## Calculated density of states near the Fermi level and work function of films with (010) faces

The density of states near the Fermi level and work function of 16 films with (010) faces were calculated with CP2K at the PBE level and are collected in the table. The geometries used here come from an earlier relaxation with PBEsol.

```
crystal          crystal structure                     film  DOS within 0.2 eV of the Fermi level (states/eV per atom)  work function (eV)
Ba2Si3Ge(010)                 Imm2                    4.7 Å                                                      0.558                 2.2
SrCaCdPt2(010)                Imm2                    5.8 Å                                                      0.351                 3.4
Ti2Al2CN(010)                 Imm2                    8.3 Å                                                      0.401                 3.8
ZrSi(010)                     Pnma                    5.7 Å                                                      0.415                 3.9
NaHfGa8(010)                  C2/m                    6.7 Å                                                      0.466                 3.9
Zr3Ru2WSi3(010)               Amm2                   17.7 Å                                                      0.519                 4.0
TaNbC2(010)                   C2/m                    4.7 Å                                                      0.608                 4.1
ZrRuP(010)                    Pnma                    7.7 Å                                                      0.695                 4.1
W3Si4Ge2(010)                 Fmm2                   13.8 Å                                                      0.523                 4.3
Hf2TiC3(010)                  Cmmm                   20.3 Å                                                      0.128                 4.3
WMo2(010)                     Fmmm                    4.4 Å                                                      1.030                 4.5
Al4Cu5Ir(010)                 C2/m                    4.0 Å                                                      0.582                 4.5
TiTa3Nb2(010)                    –  14 Å, Ti at the surface                                                      1.510                 4.6
Pt2Mo(010)                    Immm                    3.9 Å                                                      1.343                 5.6
PtIr(010)                     Pmmn                    5.8 Å                                                      1.508                 5.6
RuWO4(010)                    Cmmm                    3.4 Å                                                      1.076                 5.8
```

The work function ranges from 2.2 eV for Ba2Si3Ge(010) to 5.8 eV for RuWO4(010). On the whole, the work function is larger where the density of states near the Fermi level is higher. One exception is Ba2Si3Ge(010), whose density of states near the Fermi level of 0.558 states/eV per atom is higher than the 0.128 states/eV per atom of Hf2TiC3(010), whilst its work function, 2.2 eV, is smaller than 4.3 eV. Averaged over the 4 crystals that contain silicon, the work function is 3.6 eV. For the others it is 4.5 eV.